# Calculated maximum shift of a host atom, outward shift of the neighbours and maximum atomic spin moment for point defects in crystals that contain nickel

I ran PBE calculations in the unnamed code for 6 point defects in crystals that contain nickel and collected their maximum shift of a host atom, outward shift of the neighbours and maximum atomic spin moment in the table below.

| crystal | crystal structure | defect | max. shift of a host atom (Å) | mean outward shift of neighbours (Å) | max. spin moment of an atom (μB) |
|---|---|---|---|---|---|
| NiAu | R-3m | Ni vacancy, cell of 31 atoms | 0.162 | 0.0 | 0.57 |
| YNiO3 | Pnma | O vacancy (4-fold site), cell of 39 atoms | 0.125 | 0.0 | 1.00 |
| Fe6Co5Ni | Pmmm | Co vacancy (site 1 of 3), cell of 23 atoms | 0.107 | -0.1 | 2.84 |
| Fe4Co3Ni | I4/mmm | Ni vacancy, cell of 31 atoms | 0.105 | -0.1 | 2.83 |
| Fe3CoNi3Pt5 | P2/m | Ni vacancy (next to 1 Co, 4 Fe and 7 Pt), cell of 23 atoms | 0.036 | 0.0 | 3.19 |
| MnCoNi6 | P4/mmm | Ni-on-Mn antisite, cell of 32 atoms | 0.025 | 0.0 | 3.29 |

Maximum atomic spin moment and maximum shift of a host atom broadly move in opposite directions. Most crystals with a larger maximum atomic spin moment have a smaller maximum shift of a host atom. Not every crystal fits. Compared with the Ni vacancy in Fe4Co3Ni, the Co vacancy in Fe6Co5Ni has a larger maximum atomic spin moment (2.84 μB versus 2.83 μB) but a larger maximum shift of a host atom (0.107 Å versus 0.105 Å). No crystal in the table exceeds the Ni vacancy in NiAu in maximum shift of a host atom (0.162 Å), and none falls below the Ni-on-Mn antisite in MnCoNi6 (0.025 Å).